Distance to the site's neighbours, density of states near the Fermi level, substitution energy and change in volume per atom of titanium-doped crystals

The table covers 10 titanium-doped crystals. Their distance to the site's neighbours, density of states near the Fermi level, substitution energy and change in volume per atom were not measured but calculated, using r2SCAN as implemented in VASP.

| crystal | crystal structure | defect | mean distance to neighbours (Å) | DOS within 0.4 eV of the Fermi level (states/eV per atom) | substitution energy (eV) | change in volume (%) |
|---|---|---|---|---|---|---|
| ScAg | CsCl type | Ti-doped, cell of 32 atoms | 2.869 | 0.89 | 1.2 | -0.83 |
| ScTe | NiAs type | Ti-doped, cell of 36 atoms | 2.923 | 0.74 | 1.1 | -0.36 |
| V2AlO4 | Imma | Ti-doped, cell of 28 atoms | 2.042 | 0.25 | -0.7 | 0.62 |
| V3B2 | P4/mbm | Ti-doped, cell of 30 atoms | 2.303 | 0.41 | 0.4 | 0.99 |
| Ta4NbC5 | C2/m | Ti-doped, cell of 30 atoms | 2.215 | 0.31 | -1.0 | -0.53 |
| TaC | rock salt | Ti-doped, cell of 54 atoms | 2.230 | 0.28 | -1.2 | -0.23 |
| MgZn2 | cubic Laves | Ti-doped, cell of 24 atoms | 2.983 | 0.31 | -0.2 | -1.13 |
| ZrMo2 | cubic Laves | Ti-doped, cell of 24 atoms | 3.159 | 0.59 | 0.5 | -0.97 |
| MoC | P6_3/mmc | Ti-doped, cell of 32 atoms | 2.221 | 0.49 | 0.2 | 0.23 |
| ZrN | NiAs type | Ti-doped, cell of 36 atoms | 2.246 | 0.27 | 0.6 | -1.04 |

The substitution energy ranged from -1.2 eV for Ti-doped TaC to 1.2 eV for Ti-doped ScAg. In most pairs of crystals, the one with the higher density of states near the Fermi level also had the higher substitution energy. Not every pair followed it. Ti-doped MoC had a higher density of states near the Fermi level than Ti-doped ZrN (0.49 states/eV per atom against 0.27 states/eV per atom), but a substitution energy of 0.2 eV, which was lower than the 0.6 eV of Ti-doped ZrN. Ti-doped TaC compared with Ti-doped V2AlO4 is an exception too. Although the density of states near the Fermi level of Ti-doped TaC is higher (0.28 states/eV per atom against 0.25 states/eV per atom), its substitution energy is lower: -1.2 eV against -0.7 eV. The 3 crystals that contain carbon had a mean substitution energy of -0.7 eV, the others one of 0.4 eV.

Each defect was neutral, and its energy was referenced to the pure elements with which atoms were exchanged.